The band gaps of crystals that contain oxygen

The following table contains the band gaps of 12 crystals that contain oxygen. None of the values are measured. They were obtained from calculations with PBEsol in Quantum ESPRESSO. The atomic positions and cell shapes were optimized in advance with another method, rev-vdW-DF2. The mean atomic mass needs no calculation, since it is determined by the formula of each crystal.

| crystal | structure | mean atomic mass (u) | band gap (eV) |
|---|---|---|---|
| Ga2Cd2O5 | P-3m1 | 49 | 0.68 |
| CuSnO2 | P4/nmm | 54 | 0.00 |
| Zn2CdPbO4 | P4mm | 64 | 0.00 |
| CdSnO2 | P4/nmm | 66 | 0.94 |
| GeSn7O8 | Cm | 64 | 1.21 |
| Mn2GePbO6 | P4mm | 49 | 0.00 |
| BaO | rock salt | 77 | 1.88 |
| CdSnO2 | Pm | 66 | 0.44 |
| SnPbO3 | P4mm | 75 | 1.00 |
| PbO | Pbcm | 112 | 1.91 |
| MgCdPb2O4 | P4mm | 77 | 0.96 |
| CuSn2O3 | P4/nmm | 58 | 0.00 |

A higher mean atomic mass usually goes together with a larger band gap in this table. The comparison of Zn2CdPbO4 with Ga2Cd2O5 runs against this pattern. Although Zn2CdPbO4 has a higher mean atomic mass (64 u versus 49 u), its band gap of 0.00 eV is smaller than that of Ga2Cd2O5 (0.68 eV). Measured band gaps are usually larger than those calculated with PBEsol.